**Calculated band gap, effective hole mass and effective electron mass for crystals of three elements**

LDA calculations in GPAW supply the band gap, effective hole mass and effective electron mass for the 6 crystals of three elements of this table. All structures come from an earlier relaxation with r2SCAN. The mean atomic mass is not a calculated result but follows from the formula.

| crystal | structure | band gap (eV) | hole mass (mₑ) | mean atomic mass (u) | electron mass (mₑ) |
|---|---|---|---|---|---|
| Si5GeN8 | Cc | 4.254 | 1.391 | 23 | 0.60 |
| CsNiI3 | P6_3/mmc | 0.408 | 2.982 | 114 | 1.41 |
| HfSnO4 | Pmma | 2.841 | 3.796 | 60 | 0.78 |
| Al3InO6 | R3 | 3.662 | 2.167 | 29 | 0.37 |
| SiGe3O8 | P2/m | 2.056 | 1.251 | 31 | 0.30 |
| Al8AsP7 | Cm | 1.354 | 0.322 | 32 | 0.31 |

The effective electron mass and the effective hole mass mostly rise together across the table. Si5GeN8 has a larger effective electron mass than Al3InO6 (0.60 mₑ against 0.37 mₑ). Its effective hole mass, at 1.391 mₑ, is nevertheless smaller than the 2.167 mₑ of Al3InO6. Of the crystals listed, HfSnO4 has the largest effective hole mass, at 3.796 mₑ, and Al8AsP7 the smallest, at 0.322 mₑ.